### Table of density of states near the Fermi level, formation energy and volume per atom for crystals of three elements

Listed below are the calculated density of states near the Fermi level, formation energy and volume per atom of 7 crystals of three elements. All values come from PBE calculations carried out in VASP.

\begin{tabular}{lrrrr}
\hline
crystal & structure & DOS within 0.2 eV of the Fermi level (states/eV per atom) & formation energy (eV/atom) & volume per atom (Å³) \\
\hline
Hf2MoN3 & Immm & 0.4 & -1.2629 & 11.208 \\
AlBAs2 & C2/m & 0.1 & 0.0045 & 18.583 \\
HfVGe2 & R-3m & 0.7 & -0.2338 & 17.927 \\
Ni4BiAs3 & Pmm2 & 0.6 & -0.1859 & 15.942 \\
Ti2Al3Cu & Cm & 0.7 & -0.3201 & 15.377 \\
Al4Ni3Pt & Pm & 0.4 & -0.6782 & 13.048 \\
Ru6Si2Ge & P-62m & 0.9 & -0.1700 & 13.966 \\
\hline
\end{tabular}

In most cases, the crystals with a larger volume per atom are also those with a higher formation energy. The tendency does not hold for every pair. For HfVGe2, the volume per atom is larger than for Ru6Si2Ge (17.927 Å³ and 13.966 Å³), but the formation energy is lower (-0.2338 eV/atom and -0.1700 eV/atom). The highest formation energy in the table belongs to AlBAs2, at 0.0045 eV/atom, and the lowest to Hf2MoN3, at -1.2629 eV/atom.